### Screening of crystals of three elements: elastic constant C44, mean nearest-neighbour distance and formation energy

The table below lists the elastic constant C44, mean nearest-neighbour distance and formation energy of 9 crystals of three elements, calculated with PET-OMat-S in UPET.

| crystal | structure | C44 (GPa) | mean nearest-neighbour distance (Å) | formation energy (eV/atom) |
|---|---|---|---|---|
| WMoSb2 | P-6m2 | 125 | 2.74 | 0.5005 |
| NiAuSn | I4/mmm | 24 | 2.70 | -0.1307 |
| Al2NiCu5 | R-3m | 37 | 2.50 | -0.1976 |
| SiGe2Pb3 | P3m1 | 22 | 2.75 | 0.3226 |
| LuVHg | I4mm | 35 | 2.98 | 0.1182 |
| TiNi6Si4 | P-6m2 | 90 | 2.30 | -0.5959 |
| FeNi2Ir | P-3m1 | 74 | 2.53 | 0.0355 |
| ZnGeN2 | I-42d | 135 | 1.93 | -0.2448 |
| MgWN2 | P6_3/mmc | 159 | 2.14 | -0.9558 |

Of all entries, WMoSb2 has the highest formation energy and MgWN2 the lowest formation energy, at 0.5005 eV/atom and -0.9558 eV/atom respectively. On the whole, a higher formation energy is accompanied by a larger mean nearest-neighbour distance. WMoSb2 and LuVHg go against this tendency. WMoSb2 has the higher formation energy of the two (0.5005 eV/atom against 0.1182 eV/atom). Yet its mean nearest-neighbour distance is smaller: 2.74 Å against 2.98 Å.